Calculations with HSE06, carried out in the unnamed plane-wave code, gave the band gaps of 15 crystals that contain manganese shown in the table. The geometries used here were taken from earlier relaxations with PBE. The mean atomic mass was not calculated but followed directly from the formula of each crystal.

```
crystal            band gap (eV)  mean atomic mass (u)
Zr6MnTe2 (P-62m)             0.0                    95
VMnB2S6 (R-3)                0.0                    32
V2Mn2O7 (C2/m)               1.4                    29
BaMnSb2 (I4/mmm)             0.0                   109
MnSe (NiAs type)             1.8                    67
Mn2CoO3 (P-3m1)              2.9                    36
Mn3SnN (R-3m)                0.0                    60
Li6MnCl8 (Fm-3m)             5.5                    25
MnAlGaFeF10 (Cm)             3.8                    28
CaMnF4 (I4/mcm)              5.1                    29
MnO2 (Fd-3m)                 3.2                    29
Mn3Cr3O8 (R-3m)              0.0                    32
MnAl2FeF10 (C2/m)            4.6                    25
MgMnSe2 (R3m)                2.2                    59
LaMnO3 (R-3c)                0.0                    48
```

Grouping the crystals showed that the 3 that contain fluorine had an average band gap of 4.5 eV, while the remaining ones had an average of 1.4 eV. Crystals with a higher mean atomic mass generally had a smaller band gap, although the trend was not strict. For MnSe and VMnB2S6, the relation was reversed: MnSe had the higher mean atomic mass (67 u, compared with 32 u), yet its band gap (1.8 eV) was larger than that of VMnB2S6 (0.0 eV). An additional deviation was observed between MgMnSe2 and Mn3Cr3O8. Compared with Mn3Cr3O8, MgMnSe2 showed a higher mean atomic mass (59 u against 32 u), while its band gap was larger (2.2 eV against 0.0 eV).